Films with (110) faces that contain selenium, electron affinity and minimum direct gap

For 14 films with (110) faces that contain selenium I ran PBEsol calculations in GPAW 26.7.0 to get the electron affinity and minimum direct gap. The values are in the table.

| crystal | crystal structure | film | electron affinity (eV) | minimum direct gap (eV) |
|---|---|---|---|---|
| CsKSe(110) | half-Heusler | 11.3 Å | 1.598 | 1.8 |
| Zn2TeSe(110) | – | 8 Å, Te at the surface | 3.390 | 1.7 |
| LiGaSe2(110) | I-42d | 6.2 Å | 3.586 | 2.3 |
| Zn3TeSe2(110) | – | 12 Å, Te at the surface | 3.705 | 1.4 |
| ZnSe(110) | – | 8 Å, Se at the surface | 3.801 | 1.9 |
| Mg5Zn5Te6Se4(110) | – | 11 Å, Se at the surface | 3.829 | 1.7 |
| Zn3Se2S(110) | – | 12 Å, S at the surface | 4.062 | 1.7 |
| Sn7Se5S2(110) | C2/m | 8.1 Å | 4.158 | 0.8 |
| GaAgSe2(110) | I-42d | 8.4 Å | 4.292 | 1.4 |
| ZnSe2(110) | Pa-3 | 6.6 Å | 4.306 | 0.8 |
| InCuSe2(110) | I-42d | 8.2 Å | 4.384 | 0.7 |
| Cd3SeS2(110) | Cmc2_1 | 12.6 Å | 4.449 | 1.5 |
| LiAsSe2(110) | C2/m | 10.8 Å | 4.612 | 0.5 |
| Cu4SeO(110) | P-43m | 13.2 Å | 4.768 | 0.4 |

Crystals with a larger electron affinity mostly have a smaller minimum direct gap, though not in every case. One exception is Cd3SeS2(110): its electron affinity is larger than that of Sn7Se5S2(110) (4.449 eV against 4.158 eV), yet its minimum direct gap is larger (1.5 eV against 0.8 eV). ZnSe(110) and Zn2TeSe(110) also go against the trend. ZnSe(110) has the larger electron affinity of the two (3.801 eV against 3.390 eV), but its minimum direct gap is larger than that of Zn2TeSe(110) (1.9 eV against 1.7 eV). I get the smallest minimum direct gap for Cu4SeO(110) (0.4 eV) and the largest minimum direct gap for LiGaSe2(110) (2.3 eV). Similar electron affinity, different minimum direct gap: InCuSe2(110) has 4.384 eV and 0.7 eV, Cd3SeS2(110) has 4.449 eV and 1.5 eV.